**Calculated density of states near the Fermi level, lattice parameter c and volume per atom for crystals of space group Fmm2**

The table below lists density of states near the Fermi level, lattice parameter c and volume per atom for 10 crystals of space group Fmm2. All values are calculated, using r2SCAN+SOC in the unnamed plane-wave code.

\begin{tabular}{lrrr}
\hline
crystal & DOS within 0.2 eV of the Fermi level (states/eV per atom) & c (Å) & volume per atom (Å³) \\
\hline
V3WSi2 & 0.93 & 8.1538 & 13.5 \\
V3MoSi2 & 0.97 & 8.1359 & 13.5 \\
Ta3WSi2 & 0.64 & 8.6449 & 15.6 \\
Ta3NbSi2 & 0.46 & 8.7275 & 16.1 \\
ZrTa2MoSi2 & 0.57 & 8.7463 & 16.3 \\
HfTa3Si2 & 0.53 & 8.7708 & 16.5 \\
ZrHfTa2Si2 & 0.54 & 8.7942 & 17.2 \\
Zr3MoSi2 & 0.60 & 9.2200 & 17.8 \\
Co2Sn3Pb & 0.50 & 8.9724 & 18.6 \\
ZnCu2PbSe2S2 & 0.26 & 11.1768 & 22.2 \\
\hline
\end{tabular}

If you sort by volume per atom, the lattice parameter c mostly rises along with it. A larger volume per atom tends to mean a larger lattice parameter c. Compare Co2Sn3Pb with Zr3MoSi2. Co2Sn3Pb has a larger volume per atom (18.6 Å³ against 17.8 Å³). Its lattice parameter c, though, is smaller: 8.9724 Å against 9.2200 Å.